Listed below are 8 films that contain scandium. For each, the ionisation energy, minimum direct gap and electron affinity were obtained by calculation with PBE0 in the unnamed code. The structures used here are those obtained earlier by relaxation with PBE.

```
crystal          crystal structure    film  ionisation energy (eV)  minimum direct gap (eV)  electron affinity (eV)
YSc2N3(010)                   C2/m  14.8 Å                    3.61                      2.0                    1.82
Y2ScInN4(100)               I4/mmm   4.8 Å                    4.12                      2.0                    2.08
Sc2SeC(11-20)                  R3m   7.6 Å                    4.60                      2.4                    2.21
ScN(001)                 rock salt  15.8 Å                    4.47                      1.6                    2.82
ScAl2InO6(010)              P2_1/c   5.1 Å                    7.58                      4.5                    3.08
YScInN3(100)                  Imm2  10.0 Å                    4.60                      1.5                    3.14
ScPO4(100)                     I-4  14.3 Å                    8.34                      5.1                    3.21
ScAl3Ga2N6(010)               C2/m  13.4 Å                    5.89                      2.2                    3.69
```

The largest minimum direct gap in the table belongs to ScPO4(100), with 5.1 eV, and the smallest to YScInN3(100), with 1.5 eV. The minimum direct gap and the ionisation energy tend to rise together across the table. An exception is YSc2N3(010) compared with YScInN3(100). Although YSc2N3(010) has the larger minimum direct gap, 2.0 eV against 1.5 eV, its ionisation energy of 3.61 eV is lower than the 4.60 eV of YScInN3(100). Averaged over the 5 crystals that contain nitrogen, the minimum direct gap is 1.9 eV, compared with 4.0 eV for the others.